For 10 point defects in crystals that contain silicon, the table gives density of states near the Fermi level, change in volume per atom and distance to the site's neighbours. The values come from r2SCAN calculations run in VASP.

```
crystal     crystal structure                      defect  DOS within 0.4 eV of the Fermi level (states/eV per atom)  change in volume (%)  mean distance to neighbours (Å)
Nb3Si                   Pm-3n  Ga-doped, cell of 32 atoms                                                       1.02                  0.55                           2.8915
TiMoSi                   Ima2                      25% Ta                                                       0.67                  1.45                           2.9601
TiNiSi                   Pnma                      25% Ga                                                       0.59                  1.79                           2.5214
Zr2TiPtSi4                 Pm                    12.5% Nb                                                       0.48                 -0.54                           3.0181
Ni4Si3Ge                   R3                    6.25% Fe                                                       0.35                 -0.77                           2.5741
Si4Ge3Sn                 P3m1                      25% Al                                                       0.23                  3.38                           2.4733
NiSi                     Pmmn                    12.5% Al                                                       0.20                  0.77                           2.4109
Si2Ge3C                    Cm  Bi-doped, cell of 36 atoms                                                       0.11                  2.34                           2.3133
Si4GeSnC4                 R3m                     8.33% B                                                       0.07                  1.88                           1.9989
Si2GeC                   Pmm2   O-doped, cell of 32 atoms                                                       0.06                  0.91                           2.3452
```

As a rule, the entries with a higher density of states near the Fermi level are also those with a larger distance to the site's neighbours. Ga-doped Nb3Si and Zr2TiPtSi4 with 12.5% Nb go against this: Ga-doped Nb3Si has the higher density of states near the Fermi level of the two (1.02 states/eV per atom against 0.48 states/eV per atom), yet its distance to the site's neighbours is smaller, 2.8915 Å against 3.0181 Å. Split by whether they contain germanium, the crystals differ in mean density of states near the Fermi level: 0.16 states/eV per atom for those 5, 0.59 states/eV per atom for the others. The density of states near the Fermi level is highest for Ga-doped Nb3Si and lowest for O-doped Si2GeC, at 1.02 states/eV per atom and 0.06 states/eV per atom respectively.